Transverse speed of sound, elastic constant C33 and mean nearest-neighbour distance of crystals that contain cadmium

I calculated the transverse speed of sound, elastic constant C33 and mean nearest-neighbour distance of 12 crystals that contain cadmium with RPBE, using SIESTA, and the table lists the results.

| crystal | structure | transverse speed of sound (km/s) | C33 (GPa) | mean nearest-neighbour distance (Å) |
|---|---|---|---|---|
| TiCdSO2 | P4/mmm | 3.489 | 113.6 | 2.2117 |
| BeCdSeS | P3m1 | 2.288 | 146.5 | 2.3433 |
| Mg2Zn3Cd2Se7 | R3m | 2.047 | 85.6 | 2.5718 |
| CdPb2S3 | P-3m1 | 1.878 | 84.3 | 2.9297 |
| Cd2SeS | P-4m2 | 1.821 | 59.9 | 2.6337 |
| Cd2TeS | R3m | 1.670 | 64.4 | 2.6830 |
| CdPb2Se3 | P-3m1 | 1.631 | 67.2 | 3.0471 |
| ZnCd2Te2S | P3m1 | 1.608 | 68.7 | 2.7064 |
| CdPb2Te3 | P-3m1 | 1.591 | 54.7 | 3.2262 |
| CdTe | wurtzite | 1.524 | 55.7 | 2.8931 |
| CdHgSeS | P3m1 | 1.519 | 68.5 | 2.6555 |
| MgCd3 | P-6m2 | 1.290 | 65.1 | 3.1141 |

The highest elastic constant C33 in the table belongs to BeCdSeS (146.5 GPa), the lowest to CdPb2Te3 (54.7 GPa). A higher transverse speed of sound mostly goes with a higher elastic constant C33 in this table. The tendency does not hold for Cd2SeS and CdHgSeS: with 1.821 km/s the transverse speed of sound of Cd2SeS is higher than the 1.519 km/s of CdHgSeS, while the elastic constant C33 of Cd2SeS, 59.9 GPa, is lower than that of CdHgSeS, 68.5 GPa.